Calculated values of volume per atom and density of states near the Fermi level, crystals of space group Pmm2

For 9 crystals of space group Pmm2, the volume per atom and density of states near the Fermi level were calculated with PBEsol in VASP 6.6.1. The results are given below.

```
crystal      volume per atom (Å³)  DOS within 0.2 eV of the Fermi level (states/eV per atom)
TiNbW2C4                   10.619                                                        0.7
In2CuAu4Sn                 19.297                                                        0.3
Zn3Au3As2                  17.817                                                        0.3
CoRu3                      12.571                                                        1.0
CoNiPd2                    12.657                                                        1.1
ZrTiMo2Si4                 15.385                                                        0.5
MgNbPBr                    24.056                                                        0.6
Mn2Co2Ni3Pd                11.255                                                        1.3
InCu3Au3Sn                 17.196                                                        0.3
```

The largest and smallest values of volume per atom are found for MgNbPBr (24.056 Å³) and TiNbW2C4 (10.619 Å³) respectively. The density of states near the Fermi level mostly decreases as the volume per atom increases, with some exceptions. One exception is MgNbPBr compared with InCu3Au3Sn. Its volume per atom of 24.056 Å³ exceeds the 17.196 Å³ of InCu3Au3Sn, while its density of states near the Fermi level of 0.6 states/eV per atom is higher than the 0.3 states/eV per atom of InCu3Au3Sn. Of the crystals listed, 3 contain cobalt. Their mean volume per atom is 12.161 Å³, while the others average 17.395 Å³.

Not every crystal here is known to be makeable. Some exist only on paper, and calculations of this kind do not settle the question.